## Mean nearest-neighbour distance and Young's modulus of crystals that contain gold

Tabulated are calculated mean nearest-neighbour distance and Young's modulus (PBE, the unnamed code) for 11 crystals that contain gold.

```
crystal     structure  mean nearest-neighbour distance (Å)  Young's modulus (GPa)
K2Au2GeSe4       Fddd                               2.6593                     17
RbLi2Au3        P-3m1                               2.8009                     31
Na6AgAuO4        Cmmm                               2.1729                     40
NbAu3Se4        P-43m                               2.5540                     42
BaAu2PbO4        C2/m                               2.1055                     45
NbAu3SeS3         R3m                               2.4374                     47
AuPtSn8          C222                               2.8430                     56
CuAuSn2         P-3m1                               2.7188                     72
AuB3O6             C2                               1.4455                     76
AuHO             Fddd                               1.8843                     84
AuPd           P4/mmm                               2.8596                    113
```

AuPd has the largest mean nearest-neighbour distance (2.8596 Å), AuB3O6 the smallest (1.4455 Å). Across the table, the mean nearest-neighbour distance gives little indication of the Young's modulus. AuPtSn8 and AuPd have nearly the same mean nearest-neighbour distance (2.8430 Å and 2.8596 Å) but clearly different Young's moduli (56 GPa and 113 GPa).